### Crystals of space group P-6m2 that contain nitrogen: density, density of states near the Fermi level and lattice parameter a

This brief covers 9 crystals of space group P-6m2 that contain nitrogen. Their density, density of states near the Fermi level and lattice parameter a were calculated with rSCAN, run in VASP 6.6.1. The mean atomic mass is fixed by the formula and does not depend on the calculations.

\begin{tabular}{lrrrr}
\hline
crystal & mean atomic mass (u) & density (g/cm³) & DOS within 0.2 eV of the Fermi level (states/eV per atom) & a (Å) \\
\hline
W2MoN3 & 84.28 & 13.7 & 0.54 & 2.8568 \\
HfTiN2 & 63.59 & 10.0 & 0.28 & 3.0398 \\
TaW2N3 & 98.44 & 15.7 & 0.44 & 2.8883 \\
Nb3MoN4 & 53.84 & 8.5 & 0.27 & 2.9513 \\
Nb4VC2N3 & 48.86 & 7.5 & 0.49 & 2.9716 \\
Ta2W3N5 & 98.35 & 15.7 & 0.34 & 2.8887 \\
ScNbN2Cl2 & 39.46 & 3.8 & 0.77 & 3.4086 \\
V2W3N5 & 72.34 & 12.6 & 0.36 & 2.8090 \\
Nb4WC2N3 & 62.15 & 9.4 & 0.35 & 2.9729 \\
\hline
\end{tabular}

ScNbN2Cl2 has the largest lattice parameter a (3.4086 Å), while V2W3N5 has the smallest lattice parameter a (2.8090 Å). As a tendency, a larger lattice parameter a goes with a lower mean atomic mass. HfTiN2 and Nb3MoN4 run against this: HfTiN2 has the larger lattice parameter a (3.0398 Å against 2.9513 Å), yet its mean atomic mass is higher, 63.59 u against 53.84 u. The 5 crystals that contain tungsten have a mean lattice parameter a of 2.8831 Å, against 3.0928 Å for the others.